### Density and net spin moment per atom across crystals that contain caesium

The table below lists 7 crystals that contain caesium with their density and net spin moment per atom, all calculated with r2SCAN in VASP.

```
crystal,density (g/cm³),net moment per atom (μB)
Cs3CuF5 (P4/mbm),4.592,0.11
Cs2ScCoBr6 (P-3m1),4.407,0.20
Cs2CrF6 (Fm-3m),4.041,0.22
CsFeMo2O8 (P-3m1),3.730,0.42
Cs3MnBr5 (I4/mcm),3.902,0.56
Cs2CoF6 (Fm-3m),4.123,0.56
CsCrCl3 (C2/m),3.391,0.80
```

There is a tendency for the density to be lower where the net spin moment per atom is larger. The trend breaks for Cs2CoF6 and CsFeMo2O8. Although Cs2CoF6 has the larger net spin moment per atom of the two (0.56 μB and 0.42 μB), its density is higher, at 4.123 g/cm³ against 3.730 g/cm³. Cs3CuF5 has the highest density in the table at 4.592 g/cm³, and CsCrCl3 the lowest density at 3.391 g/cm³. The 3 crystals that contain fluorine have a mean density of 4.252 g/cm³, against 3.857 g/cm³ for the rest.